## Elastic constant C44, volume per atom and Debye temperature of crystals of two elements

Calculations with WC, run in GPAW, provide the elastic constant C44, volume per atom and Debye temperature of the 6 crystals of two elements in the table below.

| crystal | structure | C44 (GPa) | volume per atom (Å³) | elastic Debye temperature (K) |
|---|---|---|---|---|
| Na3P | ReO3 type | 2.43 | 41.1 | 245 |
| PbS | rock salt | 19.30 | 25.6 | 232 |
| GaP | wurtzite | 40.31 | 20.6 | 422 |
| NbAs | I4_1md | 92.01 | 17.2 | 439 |
| NbP | I4_1md | 110.74 | 15.6 | 552 |
| MnFe | CsCl type | 173.96 | 10.8 | 541 |

The elastic constant C44 ranges from 2.43 GPa for Na3P to 173.96 GPa for MnFe. Ranking by elastic constant C44 gives the ranking by volume per atom in reverse, with no exceptions.